Results for crystals that contain vanadium: net spin moment per atom and formation energy

The net spin moment per atom and formation energy shown here for 8 crystals that contain vanadium come from PBE calculations run in SIESTA 5.4.2. Unlike the other columns, the mean atomic mass is simply worked out from each formula.

\begin{tabular}{lrrr}
\hline
crystal & mean atomic mass (u) & net moment per atom (μB) & formation energy (eV/atom) \\
\hline
HfVO4 (P2\_1/c) & 48.9 & 0.2 & -2.916 \\
HfNbV2O8 (C2/m) & 41.8 & 0.2 & -2.713 \\
TaVO4 (P-4m2) & 49.3 & 0.3 & -2.615 \\
NbVO4 (Pbcn) & 34.6 & 0.3 & -2.577 \\
V2O3 (Pnma) & 30.0 & 0.7 & -2.207 \\
CaVCl5 (C2/c) & 38.3 & 0.3 & -1.923 \\
ZrVCl6 (Fm-3m) & 44.4 & 0.4 & -1.686 \\
V3Ga2Fe3C2 (P-4m2) & 48.4 & 0.5 & -0.183 \\
\hline
\end{tabular}

In most cases, the crystals with a higher formation energy also show a larger net spin moment per atom. ZrVCl6 doesn't follow this tendency: its formation energy is higher than that of V2O3 (-1.686 eV/atom against -2.207 eV/atom), yet its net spin moment per atom is smaller (0.4 μB against 0.7 μB).